## Computed surface energy and work function of selected films that contain niobium

The calculations used PBE as implemented in CP2K 2026.2. They were carried out for 7 films that contain niobium. The table gives the resulting surface energy and work function.

| crystal | crystal structure | film | surface energy (J/m²) | work function (eV) |
|---|---|---|---|---|
| TiTaNbC3(110) | I4mm | 4.4 Å | 1.75 | 3.577 |
| TaNbSi(11-20) | P3m1 | 8.4 Å | 2.09 | 4.300 |
| Nb2AlC(10-10) | P6_3/mmc | 5.4 Å | 2.56 | 4.399 |
| TaNbAsP(11-20) | P3m1 | 6.7 Å | 2.15 | 4.453 |
| NbAs2(100) | C2/m | 12.3 Å | 1.41 | 4.744 |
| TaNbP2(100) | Imm2 | 6.7 Å | 2.63 | 4.793 |
| NbAs(100) | I4_1md | 3.5 Å | 1.69 | 4.869 |

No clear tendency links the surface energy to the work function here. The mean surface energy is 1.75 J/m² for the 3 crystals that contain arsenic. For the rest it is 2.26 J/m².